## Point defects in crystals that contain nickel: change in volume per atom and distance to the site's neighbours

Using MACE-MPA-0 as implemented in MACE, the change in volume per atom and distance to the site's neighbours of 16 point defects in crystals that contain nickel were calculated. The results are shown below.

```
crystal      crystal structure                                             defect  change in volume (%)  mean distance to neighbours (Å)
MnNiO3                     R-3                                             25% Mg                -1.181                           2.0598
NiS                  NiAs type                                           5.56% Cr                 0.664                           2.4618
Al5Ni3                  P4/mmm                                           16.7% Au                 4.799                           2.8117
Ni                         fcc                         Nb-doped, cell of 27 atoms                 2.355                           2.5385
Ni3O8                      R-3                          S-doped, cell of 33 atoms                 5.399                           1.6127
NiO                     I4/mmm  6.25% Fe, +2.4% biaxial strain in the (001) plane                 0.428                           2.1728
MnFeNi3Pd3                Pmmm                                           8.33% Li                -0.551                           2.6963
Ga2NiO4                    R3m                         Li-doped, cell of 28 atoms                -1.659                           1.9635
ZrNi4As2              P4_2/mnm                                           6.25% Al                 1.185                           2.5147
CoNiCu                    P3m1                                           11.1% Mn                 0.652                           2.5392
Al5Co2NiCu2               P4mm                                             10% Si                -0.655                           2.6721
MnFe2Ni7Pt2               Pmm2                                           12.5% Cu                -0.060                           2.5473
Ni3Si                     R-3m  16.7% Au, +1.2% biaxial strain in the (111) plane                 7.434                           2.5679
Ni3PdSi4                    Pm                                           12.5% In                 4.583                           2.6516
InFeNi6                 P4/mmm                                           8.33% Co                 0.002                           2.6361
MnAl4Ni3                P4/mmm                                             25% Ge                 0.756                           2.5129
```

At 2.8117 Å, the distance to the site's neighbours of Al5Ni3 with 16.7% Au is the largest listed here. The smallest value, 1.6127 Å, is that of S-doped Ni3O8. In this table, the change in volume per atom and the distance to the site's neighbours show no clear relation to each other.